## Calculated values of surface energy and mean nearest-neighbour distance across films with (11-20) faces

The data set covers 7 films with (11-20) faces. For each of them the surface energy and mean nearest-neighbour distance were calculated in MACE with MACE-MPA-0, and the results are listed in the table.

| crystal | crystal structure | film | surface energy (J/m²) | mean nearest-neighbour distance (Å) |
|---|---|---|---|---|
| VReB4(11-20) | P-6m2 | 8.6 Å | 2.780 | 1.87 |
| MgGeO3(11-20) | R-3 | 4.9 Å | 1.150 | 1.87 |
| LiOsO3(11-20) | R-3c | 7.6 Å | 1.262 | 1.88 |
| ScAlO3(11-20) | R3c | 7.6 Å | 1.408 | 1.89 |
| NaInS2(11-20) | R-3m | 3.8 Å | 0.281 | 2.57 |
| GeSnTeSe(11-20) | R3m | 6.3 Å | 0.340 | 2.68 |
| Ag(11-20) | R-3m | 5.7 Å | 0.824 | 2.84 |

The surface energy ranges from 0.281 J/m² for NaInS2(11-20) up to 2.780 J/m² for VReB4(11-20). The surface energies and mean nearest-neighbour distances in the table broadly move in opposite directions, so that a crystal with a higher surface energy usually has a smaller mean nearest-neighbour distance. An example that runs the other way is ScAlO3(11-20), whose surface energy of 1.408 J/m² is higher than the 1.150 J/m² of MgGeO3(11-20), while its mean nearest-neighbour distance, 1.89 Å, is larger than the 1.87 Å found for MgGeO3(11-20).